Calculated Poisson's ratio, transverse speed of sound, maximum zone-centre phonon frequency without LO shift and mean nearest-neighbour distance of crystals of space group R3m that contain selenium

Listed below are 13 crystals of space group R3m that contain selenium with their Poisson's ratio, transverse speed of sound, maximum zone-centre phonon frequency without LO shift and mean nearest-neighbour distance. All values were calculated with MACE-MPA-0 in MACE 0.3.16.

| crystal | Poisson's ratio | transverse speed of sound (km/s) | max. phonon at Γ, no LO shift (cm⁻¹) | mean nearest-neighbour distance (Å) |
|---|---|---|---|---|
| ZnAlPSe | 0.3095 | 2.924 | 411.0 | 2.3895 |
| Mg2Zn3Se4S | 0.3207 | 2.324 | 331.7 | 2.4735 |
| ZnAlSbSe | 0.3024 | 2.221 | 319.3 | 2.5298 |
| Mg2Zn2CdSe5 | 0.3271 | 2.079 | 310.4 | 2.5444 |
| Zn7Se3S4 | 0.3015 | 2.540 | 308.8 | 2.3932 |
| Cd4HgSe2S3 | 0.3683 | 1.558 | 264.8 | 2.6089 |
| CuGeAsSe | 0.3309 | 1.987 | 256.4 | 2.3978 |
| CuGeBiSe | 0.3573 | 1.495 | 223.8 | 2.5323 |
| GaAuSe2 | 0.3860 | 1.122 | 217.8 | 2.4956 |
| In4CdAs4Se | 0.3333 | 1.882 | 217.3 | 2.6677 |
| EuTlSeS | 0.3061 | 1.427 | 177.0 | 2.9926 |
| Cd3Hg2Te3Se2 | 0.3371 | 1.447 | 172.8 | 2.7754 |
| CdSnTeSe | 0.3372 | 1.493 | 123.8 | 2.9882 |

The highest Poisson's ratio in the table is found for GaAuSe2 (0.3860), and the lowest for Zn7Se3S4 (0.3015). A tendency can be seen for the Poisson's ratio to be lower where the transverse speed of sound is higher. Against this tendency, In4CdAs4Se has a higher transverse speed of sound than EuTlSeS (1.882 km/s against 1.427 km/s) and still a higher Poisson's ratio (0.3333 against 0.3061). A further exception is found for Cd4HgSe2S3 and Cd3Hg2Te3Se2: Cd4HgSe2S3 has the higher transverse speed of sound (1.558 km/s against 1.447 km/s), yet its Poisson's ratio is higher than that of Cd3Hg2Te3Se2 (0.3683 against 0.3371). A mean Poisson's ratio of 0.3122 is found for the 5 crystals that contain zinc, compared with 0.3445 for the rest.